**Table of gap between filled and empty levels and defect formation energy for point defects in crystals that contain germanium**

The table below lists the gap between filled and empty levels and defect formation energy of 13 point defects in crystals that contain germanium, all calculated with PBE in Quantum ESPRESSO.

```
crystal    crystal structure                                             defect  gap between filled and empty levels (eV)  defect formation energy (eV)
Si5GeN8                   Pm                   O interstitial, cell of 29 atoms                                      3.77                          1.63
Si2GeN4               P2_1/m  Ge-on-Si antisite (site 2 of 2), cell of 28 atoms                                      3.45                          2.59
Y2SiGeO7                  Cm          O vacancy (site 5 of 5), cell of 32 atoms                                      2.70                          5.89
GeSe2                  I-42d                Ge-on-Se antisite, cell of 24 atoms                                      1.06                          2.04
Ge3N4                   P31c                   N interstitial, cell of 29 atoms                                      0.80                          4.15
TiPtGe          half-Heusler                       Pt vacancy, cell of 23 atoms                                      0.63                          3.21
ZrSi4GeN8                I-4         N vacancy (next to 2 Si), cell of 27 atoms                                      0.19                          2.95
Si7Ge3                    Cm         Si vacancy (site 3 of 7), cell of 29 atoms                                      0.00                          3.45
Ge                   diamond                       Ge vacancy, cell of 31 atoms                                      0.00                          2.60
SiGe7                   Amm2                Ge-on-Si antisite, cell of 32 atoms                                      0.00                         −0.10
SiGe                      Cm         Ge vacancy (site 4 of 6), cell of 35 atoms                                      0.00                          3.05
Mg2TiGeO6                 R3                Mg-on-Ti antisite, cell of 40 atoms                                      0.00                          6.45
Si8GeSn                  R3m                  Cu interstitial, cell of 31 atoms                                      0.00                          1.38
```

Whatever the defect formation energy, the gap between filled and empty levels seems to go its own way in this table. A similar defect formation energy does not guarantee a similar gap between filled and empty levels. The Ge-on-Si antisite in Si2GeN4 and the Ge vacancy in Ge are close in defect formation energy (2.59 eV and 2.60 eV) yet differ clearly in gap between filled and empty levels (3.45 eV and 0.00 eV).

For these defects, which are neutral, the energies are given for atoms exchanged with the pure elements.